We worked through 11 crystals of three elements in the unnamed code, computing the maximum zone-centre phonon frequency without LO shift, minimum optical phonon frequency and mean nearest-neighbour distance of each with PBEsol, and the results went into the table below.

\begin{tabular}{lrrr}
\hline
crystal & max. phonon at Γ, no LO shift (cm⁻¹) & min. optical phonon at Γ (cm⁻¹) & mean nearest-neighbour distance (Å) \\
\hline
Y2Si2O7 (C2/m) & 1057.04 & 110 & 1.744 \\
TaNbO5 (Pm) & 829.05 & -164 & 1.921 \\
RuMo3N4 (P-6m2) & 603.87 & -194 & 2.105 \\
CdAgN (P-6m2) & 607.08 & 46 & 2.124 \\
SrHfO3 (R-3c) & 811.74 & -42 & 2.160 \\
AgBSe2 (I-42d) & 578.75 & 22 & 2.210 \\
LaAu2B2 (I4/mmm) & 829.76 & 44 & 2.274 \\
Ti2RuSi2 (P4/mbm) & 474.71 & 64 & 2.444 \\
TaPdSi (P-62m) & 389.99 & 79 & 2.491 \\
TaVIr (Pnma) & 329.87 & 71 & 2.498 \\
CuAgSn2 (P3m1) & 189.24 & 32 & 2.728 \\
\hline
\end{tabular}

We saw maximum zone-centre phonon frequency without LO shift run against mean nearest-neighbour distance in the main, so that a larger mean nearest-neighbour distance usually went with a lower maximum zone-centre phonon frequency without LO shift. One exception was LaAu2B2 against RuMo3N4. LaAu2B2 had the larger mean nearest-neighbour distance (2.274 Å against 2.105 Å), yet its maximum zone-centre phonon frequency without LO shift was higher, 829.76 cm⁻¹ against 603.87 cm⁻¹.

When we listed the phonon frequencies, we gave imaginary ones a minus sign. So a negative value in that table meant the structure was not stable in this form.